**Calculated refractive index at 193 nm, refractive index at 589 nm and extinction coefficient at 589 nm for crystals of three elements**

For 8 crystals of three elements, the refractive index at 193 nm, refractive index at 589 nm and extinction coefficient at 589 nm were calculated with v2-sregTM using VASP. The values are given below. All structures were relaxed with r2SCAN before these calculations were carried out. Unlike the other columns, the mean atomic mass is taken from the formula rather than from the calculations.

```
crystal    structure  refractive index at 193 nm  refractive index at 589 nm  mean atomic mass (u)  extinction coefficient at 589 nm
Ag3Au3Sn2       Pmm2                       1.148                       1.940                143.99                              4.69
Ag3Au3Sn2     Pmn2_1                       1.119                       1.852                143.99                              4.66
Zr3VN4         Pm-3m                       2.620                       0.815                 47.58                              2.47
ZrV3N4         Pm-3m                       1.865                       1.102                 37.51                              2.24
ZrVN2         P4/mmm                       2.531                       1.851                 42.55                              1.20
V2MoO8          Cmm2                       1.878                       3.076                 29.62                              0.22
Ta2MoO8         Cmm2                       1.644                       2.856                 53.26                              0.05
Nb2MoO8         Cmm2                       1.490                       2.820                 37.25                              0.00
```

The highest extinction coefficient at 589 nm in the table is found for Ag3Au3Sn2 (Pmm2) (4.69), and the lowest extinction coefficient at 589 nm for Nb2MoO8 (0.00). Where a crystal has a higher extinction coefficient at 589 nm than another, its mean atomic mass is in most cases higher as well. Exceptions exist, such as ZrV3N4 compared with Ta2MoO8. The extinction coefficient at 589 nm of ZrV3N4 (2.24) is higher than that of Ta2MoO8 (0.05), but its mean atomic mass (37.51 u) is lower than 53.26 u. Of the crystals listed, 3 contain molybdenum. Their mean extinction coefficient at 589 nm is 0.09, against 3.05 for the remainder. No monotonic change in extinction coefficient at 589 nm is seen when one element is replaced by the next one down its group: V2MoO8 0.22, Nb2MoO8 0.00, Ta2MoO8 0.05.